**Calculated band gap and effective hole mass of crystals that contain strontium**

This table contains band gap and effective hole mass of 8 crystals that contain strontium, computed at the LDA level with SIESTA. The geometries used here were obtained from an earlier relaxation with r2SCAN. The mean atomic mass was obtained from the formula, not from the calculations.

| crystal | structure | band gap (eV) | hole mass (mₑ) | mean atomic mass (u) |
|---|---|---|---|---|
| SrHfSi3O9 | P-6c2 | 4.72 | 2.66 | 35 |
| Sr2Ca2BiSbO | I4mm | 0.86 | 0.21 | 86 |
| SrHf2Si6PbO18 | P312 | 3.96 | 2.57 | 40 |
| Sr2HfPbO6 | Fm-3m | 2.39 | 1.25 | 66 |
| BaSrHfSnO6 | R-3m | 2.76 | 1.11 | 62 |
| SrCaC2O6 | Pmc2_1 | 4.66 | 3.78 | 25 |
| Ba2Sr2P2O | I4/mmm | 0.60 | 0.27 | 75 |
| Sr2ScNbO6 | P4/mmm | 0.71 | 1.49 | 41 |

The largest effective hole mass in the table is found for SrCaC2O6 (3.78 mₑ), the smallest for Sr2Ca2BiSbO (0.21 mₑ). Where the effective hole mass is larger, the mean atomic mass is usually lower. One exception is given by Sr2HfPbO6 and BaSrHfSnO6, with values of effective hole mass of 1.25 mₑ and 1.11 mₑ and values of mean atomic mass of 66 u and 62 u. Here the crystal with the larger effective hole mass, Sr2HfPbO6, has the higher mean atomic mass. Calculations with LDA usually give band gaps smaller than measured ones.